**Films that contain nitrogen, with calculated ionisation energy and surface energy**

The table lists 11 films that contain nitrogen with their ionisation energy and surface energy. All values were calculated with LDA in CP2K.

<table>
<tr><th>crystal</th><th>crystal structure</th><th>film</th><th>ionisation energy (eV)</th><th>surface energy (J/m²)</th></tr>
<tr><td>Ge3N4(0001)</td><td>P6_3/m</td><td>4.6 Å</td><td>6.297</td><td>2.525</td></tr>
<tr><td>GaAlN2(11-20)</td><td>P3m1</td><td>7.9 Å</td><td>5.940</td><td>2.305</td></tr>
<tr><td>GaIn2N3(100)</td><td>Cmc2_1</td><td>10.4 Å</td><td>5.511</td><td>1.731</td></tr>
<tr><td>AlN(001)</td><td>rock salt</td><td>8.1 Å</td><td>5.008</td><td>1.671</td></tr>
<tr><td>AlGa2N3(010)</td><td>Immm</td><td>6.2 Å</td><td>4.765</td><td>1.309</td></tr>
<tr><td>YN(001)</td><td>rock salt</td><td>9.6 Å</td><td>3.496</td><td>1.290</td></tr>
<tr><td>Sc2InN3(010)</td><td>Immm</td><td>6.8 Å</td><td>4.404</td><td>1.273</td></tr>
<tr><td>B2PN(11-20)</td><td>R3m</td><td>7.2 Å</td><td>5.166</td><td>0.980</td></tr>
<tr><td>B3AsN2(100)</td><td>Imm2</td><td>8.6 Å</td><td>5.908</td><td>0.688</td></tr>
<tr><td>NaNO2(010)</td><td>Imm2</td><td>10.8 Å</td><td>6.438</td><td>0.534</td></tr>
<tr><td>GaInSbN(11-20)</td><td>R3m</td><td>7.8 Å</td><td>4.646</td><td>0.428</td></tr>
</table>

The highest ionisation energy in the table belongs to NaNO2(010), at 6.438 eV. The lowest belongs to YN(001), at 3.496 eV. Knowing the ionisation energy of a crystal here gives no clear hint about its surface energy. GaAlN2(11-20) and B3AsN2(100) agree closely in ionisation energy, with 5.940 eV and 5.908 eV. They differ clearly in surface energy, with 2.305 J/m² and 0.688 J/m².